# Crystals that contain sulfur and their net spin moment per atom and formation energy

The net spin moment per atom and formation energy in this table came from PBE calculations run in GPAW 26.7.0, one for each of the 6 crystals that contain sulfur.

```
crystal	structure	net moment per atom (μB)	formation energy (eV/atom)
Cd3CoSe2S2	Amm2	0.38	-0.451
MnCd4S5	P3m1	0.50	-0.624
SrCoSO2	P4/mmm	0.00	-1.141
VCrS4	Cmmm	0.49	-0.607
MnCoS	half-Heusler	1.33	-0.027
KCrS2	C2/c	0.00	-0.920
```

The highest formation energy in the table belonged to MnCoS (-0.027 eV/atom), and the lowest formation energy belonged to SrCoSO2 (-1.141 eV/atom). On the whole, net spin moment per atom and formation energy moved together here. Where the net spin moment per atom was larger, the formation energy was mostly higher. An exception we marked was MnCd4S5. Its net spin moment per atom of 0.50 μB was larger than the 0.38 μB of Cd3CoSe2S2, but its formation energy of -0.624 eV/atom came out lower than the -0.451 eV/atom of Cd3CoSe2S2.